The following table holds calculated values. It gives the work function and density of states near the Fermi level for 8 films that contain tantalum. The calculations used rev-vdW-DF2 in VASP. The crystal structures had been relaxed beforehand with a different method, PBE.

| crystal | crystal structure | film | work function (eV) | DOS within 0.2 eV of the Fermi level (states/eV per atom) |
|---|---|---|---|---|
| TaIrSi(010) | Pnma | 7.6 Å | 5.098 | 0.7 |
| Ta2CoMo(110) | Heusler | 6.7 Å | 4.839 | 1.0 |
| TaNbAsP(010) | Imm2 | 5.1 Å | 4.675 | 1.0 |
| TaNiSi2(100) | Pmn2_1 | 6.1 Å | 4.675 | 0.6 |
| TaAl3(100) | I4/mmm | 7.7 Å | 4.554 | 0.5 |
| TaNb2N3(10-10) | – | 8 Å, Ta at the surface | 4.223 | 0.5 |
| ZrTaCN(11-20) | P3m1 | 9.4 Å | 3.968 | 0.4 |
| TiTaNbC3(010) | Imm2 | 6.7 Å | 3.772 | 0.3 |

As a rule, a larger work function goes with a higher density of states near the Fermi level in this table. TaIrSi(010) and TaNbAsP(010) go against this tendency. The work function of TaIrSi(010) is larger, at 5.098 eV against 4.675 eV. Yet its density of states near the Fermi level is lower, at 0.7 states/eV per atom against 1.0 states/eV per atom.